### Table of refractive index and formation energy for crystals that contain sulfur

The table below gives the refractive index and formation energy of 11 crystals that contain sulfur, which I calculated with r2SCAN+D4 in the unnamed code.

| crystal | structure | long-wavelength refractive index | formation energy (eV/atom) |
|---|---|---|---|
| Zn2AlAgSO3 | Cm | 2.181 | −1.60 |
| LiGaSeS | I2_12_12_1 | 2.234 | −1.15 |
| Al2TeS2 | I4_1md | 2.273 | −1.07 |
| Zn2AlAgS3O | Cm | 2.304 | −1.17 |
| ZnS | wurtzite | 2.320 | −1.04 |
| Zn2AlAgS4 | I-42m | 2.328 | −0.99 |
| AlGaTeS2 | Cc | 2.367 | −0.90 |
| Zn2GaAgS4 | I-42m | 2.420 | −0.86 |
| Be2GaCuS4 | I-42m | 2.451 | −1.01 |
| AlCuS2 | P6_3/mmc | 2.513 | −0.89 |
| AlAgS2 | P6_3/mmc | 2.531 | −0.92 |

I find the largest value of refractive index for AlAgS2, 2.531, and the smallest for Zn2AlAgSO3, 2.181. I see a general tendency for formation energy and refractive index to increase together. Zn2GaAgS4 and AlAgS2 go against this: Zn2GaAgS4 has the higher formation energy of the two (−0.86 eV/atom against −0.92 eV/atom), yet its refractive index is lower (2.420 against 2.531). AlGaTeS2 and Be2GaCuS4 likewise go against the tendency. Although AlGaTeS2 has the higher formation energy of the two, at −0.90 eV/atom versus −1.01 eV/atom for Be2GaCuS4, its refractive index of 2.367 is lower than that of Be2GaCuS4, which is 2.451.